We report the minimum direct gaps of 9 crystals that contain antimony, calculated at the HSE06 level with the unnamed plane-wave code. Before the calculations, the structures were relaxed using rVV10. Unlike the other columns, the mean atomic mass follows from the composition.

```
crystal     structure  minimum direct gap (eV)  mean atomic mass (u)
SnBiSbTe4         R3m                    0.571                137.12
GeSnSb4Te8       R-3m                    0.485                121.37
Ge2Sb2Te5       P-3m1                    0.640                114.09
SnBiSbSe4         R3m                    0.448                109.33
ScGe2SbTe5       P3m1                    0.670                105.55
GeSb2Te2S2        R3m                    1.011                 90.78
Y3GeSbS7         P3m1                    1.751                 57.13
ScGeSbS4          R3m                    0.716                 52.51
AlB2SbN2           Cm                    1.788                 33.06
```

The mean atomic mass and the minimum direct gap broadly move in opposite directions: where the mean atomic mass is higher, the minimum direct gap is mostly smaller. SnBiSbTe4 and SnBiSbSe4 go against this trend: SnBiSbTe4 has the higher mean atomic mass of the two (137.12 u against 109.33 u), yet its minimum direct gap is larger (0.571 eV against 0.448 eV). The 3 crystals that contain tin have a mean minimum direct gap of 0.501 eV, compared with 1.096 eV for the rest. AlB2SbN2 shows the largest minimum direct gap in the table, at 1.788 eV, while SnBiSbSe4 shows the smallest, at 0.448 eV.